**Table of minimum direct gaps for crystals that contain oxygen**

This section reports the minimum direct gaps of 13 crystals that contain oxygen. The values were calculated with GPAW, using LDA. The geometries were taken from an earlier relaxation with r2SCAN. The mean atomic mass in the table is not a calculated result but follows from the chemical formula.

```
crystal	minimum direct gap (eV)	mean atomic mass (u)
KAlSiO4 (P6_3)	4.51	22.59
SrTiO3 (I4/mcm)	1.85	36.70
Y3NbO7 (Cmmm)	2.77	42.87
HfGeO4 (I4_1/a)	4.28	52.52
WSnO5 (I4mm)	2.21	54.65
ZrHf3O8 (Amm2)	4.39	62.89
YGaO3 (Pnma)	3.89	41.33
YScTaNbO8 (P2)	3.86	44.64
BaCu2O2 (I4_1/amd)	1.34	59.28
MgIn2O4 (spinel)	1.90	45.42
GaInO3 (Pnma)	1.75	46.51
Na2TaNbO6 (C2)	3.94	41.58
HfO2 (I4_1/amd)	4.53	70.16
```

When the minimum direct gap is compared with the mean atomic mass across the table, no systematic trend emerges. Of the crystals listed, HfO2 has the largest minimum direct gap, 4.53 eV, and BaCu2O2 has the smallest minimum direct gap, 1.34 eV.